# Single layers: band gap, electron affinity and ionisation energy

For 10 single layers, the band gap, electron affinity and ionisation energy were calculated with HSE06 using VASP, and the results are collected in the table below. The geometries used here are not relaxed with the same method as the properties. They come from an earlier relaxation with PBEsol.

```
crystal      band gap (eV)  electron affinity (eV)  ionisation energy (eV)
Ge4Se3S                1.4                   3.109                     4.5
GeC                    2.9                   2.393                     5.3
CdH2O2                 3.8                   1.691                     5.5
BiSb5Se9               1.0                   4.707                     5.7
Zr2Ti2Se3S5            0.6                   5.368                     6.0
SnI2                   2.7                   3.555                     6.2
Cr3CoS4Br4             1.0                   5.598                     6.6
CdBr2                  4.6                   3.371                     8.0
Mg3Br4Cl2              6.5                   1.943                     8.4
GaCl3                  5.5                   3.370                     8.9
```

In terms of electron affinity, Cr3CoS4Br4 (5.598 eV) and CdH2O2 (1.691 eV) mark the two ends of the range. The band gap and the electron affinity broadly move in opposite directions: entries whose band gap is larger mostly have an electron affinity that is smaller. An exception is CdBr2 compared with Ge4Se3S: although the band gap of CdBr2 is larger (4.6 eV against 1.4 eV), its electron affinity is larger (3.371 eV against 3.109 eV). Splitting the table, the 3 entries that contain sulfur average 4.692 eV in electron affinity, compared with 3.004 eV for the others.